For 10 crystals of three elements, the mean nearest-neighbour distance and density of states near the Fermi level given here were computed with r2SCAN, using VASP 6.6.1.

| crystal | structure | mean nearest-neighbour distance (Å) | DOS within 0.2 eV of the Fermi level (states/eV per atom) |
|---|---|---|---|
| Nb3Ru4Mo | Pmmm | 2.7023 | 1.043 |
| TiAlNi4 | F-43m | 2.4628 | 0.793 |
| ZrTi3Si4 | Pmmm | 2.6856 | 0.498 |
| YPt3B | R-3m | 2.3184 | 0.433 |
| ZrTi3N4 | Pm-3m | 2.1749 | 0.425 |
| ZrTi3N4 | Cmmm | 2.1389 | 0.411 |
| Sc2GaC2 | I4/mmm | 2.0437 | 0.380 |
| Zr3VC4 | Pm-3m | 2.2988 | 0.327 |
| Cd6Sb3As | R-3m | 2.8102 | 0.278 |
| AlCuTe2 | R3m | 2.5690 | 0.053 |

Plotted against each other, the mean nearest-neighbour distance and the density of states near the Fermi level of these crystals scatter without a clear trend. The largest mean nearest-neighbour distance in the set belongs to Cd6Sb3As (2.8102 Å), and the smallest belongs to Sc2GaC2 (2.0437 Å).